# A table of density, band gap and mean nearest-neighbour distance for crystals that contain oxygen

We calculated the density, band gap and mean nearest-neighbour distance of 11 crystals that contain oxygen with rVV10, using VASP 6.6.1, and collected the results in the table below.

| crystal | structure | density (g/cm³) | band gap (eV) | mean nearest-neighbour distance (Å) |
|---|---|---|---|---|
| ZrHfO4 | Pc | 7.97 | 3.9 | 2.0811 |
| SnSO4 | Pnma | 4.33 | 3.6 | 1.6477 |
| NaGaO2 | R-3m | 4.82 | 2.8 | 2.1405 |
| MgZrO3 | I4/mcm | 4.23 | 1.8 | 2.1309 |
| CrAlCl2O2 | Pmm2 | 3.23 | 1.1 | 2.0791 |
| Y2Ge2O5 | P-3m1 | 4.94 | 0.7 | 2.3177 |
| BaCaInRuO6 | F-43m | 5.87 | 0.5 | 2.1722 |
| H9C14NO | P2_1/c | 1.51 | 0.4 | 1.1575 |
| Re3WO12 | Pmm2 | 7.67 | 0.0 | 1.8328 |
| WTe3O12 | Pmm2 | 6.38 | 0.0 | 1.9015 |
| Nb2SO3 | Pm | 4.86 | 0.0 | 2.1353 |

The band gap and the density show no clear relation in this table.